The maximum atomic spin moment, gap between filled and empty levels and distance to the site's neighbours of point defects in crystals that contain oxygen

The table lists the maximum atomic spin moment, gap between filled and empty levels and distance to the site's neighbours of 13 point defects in crystals that contain oxygen, calculated with r2SCAN+D3(BJ) in the unnamed code.

| crystal | crystal structure | defect | max. spin moment of an atom (μB) | gap between filled and empty levels (eV) | mean distance to neighbours (Å) |
|---|---|---|---|---|---|
| SiO2 | rutile | Ir-doped, cell of 48 atoms | 0.5 | 0.48 | 1.936 |
| AlGa3O6 | R3 | Hg-doped, cell of 40 atoms | 0.2 | 0.00 | 2.227 |
| AlGaO3 | R-3 | 12.5% Zn | 0.1 | 0.00 | 2.026 |
| MgO | rock salt | Pd-doped, cell of 54 atoms | 1.3 | 1.79 | 2.198 |
| Ga2O3 | C2/m | N-doped, cell of 30 atoms | 0.6 | 2.12 | 1.933 |
| Mg3Nb6O11 | P-3m1 | Zr-doped, cell of 40 atoms | 0.1 | 0.00 | 2.153 |
| La3SO3 | R-3 | Sb-doped, cell of 28 atoms | 0.0 | 0.12 | 3.160 |
| Al2O3 | R-3c | Ru-doped, cell of 70 atoms | 0.7 | 0.92 | 2.024 |
| TiAl2O5 | Cmcm | Cd-doped, cell of 48 atoms | 0.2 | 0.40 | 2.169 |
| Ta2VO6 | P4_2/mnm | F-doped, cell of 36 atoms | 2.2 | 0.29 | 2.188 |
| K3TaO8 | I-42m | Ti-doped, cell of 48 atoms | 0.1 | 0.11 | 1.991 |
| Ba2LaTaO6 | R-3 | Mo-doped, cell of 40 atoms | 0.6 | 0.34 | 1.978 |
| LiTaO3 | R3c | 25% Te | 0.2 | 0.02 | 2.045 |

- There is a general trend in the table. When the gap between filled and empty levels is larger, the maximum atomic spin moment is in most cases larger as well.
- The trend does not hold for Sb-doped La3SO3 and Hg-doped AlGa3O6. Although Sb-doped La3SO3 has the larger gap between filled and empty levels, 0.12 eV compared with 0.00 eV, its maximum atomic spin moment of 0.0 μB is smaller than that of Hg-doped AlGa3O6, 0.2 μB.
- The tendency is broken once more by N-doped Ga2O3 and F-doped Ta2VO6. For N-doped Ga2O3 we find a gap between filled and empty levels of 2.12 eV, and for F-doped Ta2VO6 one of 0.29 eV, so N-doped Ga2O3 has the larger gap between filled and empty levels. Its maximum atomic spin moment, however, is 0.6 μB and therefore smaller than the 2.2 μB found for F-doped Ta2VO6.